## Results for films that contain oxygen: band gap, electron affinity and mean nearest-neighbour distance

Calculations with PBEsol, carried out in VASP 6.6.1, provide the band gap, electron affinity and mean nearest-neighbour distance of the 14 films that contain oxygen listed below.

```
crystal         crystal structure                     film  band gap (eV)  electron affinity (eV)  mean nearest-neighbour distance (Å)
LaYO3(010)                      –   8 Å, La at the surface          2.958                    1.33                                 2.21
HfO2(100)                  Pca2_1                   10.5 Å          2.217                    1.71                                 2.01
Mg5ZnO6(100)                    –  13 Å, Mg at the surface          3.172                    1.89                                 2.10
LaY2ScO6(010)                   –   8 Å, Sc at the surface          2.848                    2.06                                 2.09
ZrO2(001)                I4_1/amd                    5.3 Å          3.552                    2.39                                 2.07
MgZnO2(100)                Pmn2_1                    8.2 Å          2.136                    3.61                                 1.92
BiPO4(001)                   Cmcm                    3.6 Å          3.084                    4.00                                 1.66
GaSiO3(11-20)               P-31m                    7.0 Å          3.217                    4.13                                 1.75
MgZn3O4(11-20)               P3m1                    6.5 Å          1.771                    4.15                                 1.91
Ti3V2O10(001)                   –    7 Å, V at the surface          0.229                    4.84                                 1.83
HfVO4(100)                   Cmmm                    6.5 Å          0.317                    5.78                                 1.87
SnO2(001)                  rutile                    8.0 Å          0.543                    5.92                                 2.01
TiO2(110)                  rutile                    9.7 Å          1.404                    6.04                                 1.88
Li2NbSbO6(010)               Amm2                   10.0 Å          1.363                    6.21                                 1.89
```

As a rule, though not without exceptions, the crystals with the larger band gap are those with the smaller electron affinity. This does not hold for GaSiO3(11-20) and HfO2(100). The band gap is 3.217 eV for GaSiO3(11-20) and 2.217 eV for HfO2(100), whereas the electron affinity is 4.13 eV for GaSiO3(11-20) and 1.71 eV for HfO2(100), so that the electron affinity of GaSiO3(11-20) is larger. A close match in band gap does not imply a close match in electron affinity. The band gap of Mg5ZnO6(100) is 3.172 eV and that of GaSiO3(11-20) is 3.217 eV, while the corresponding electron affinities are 1.89 eV and 4.13 eV.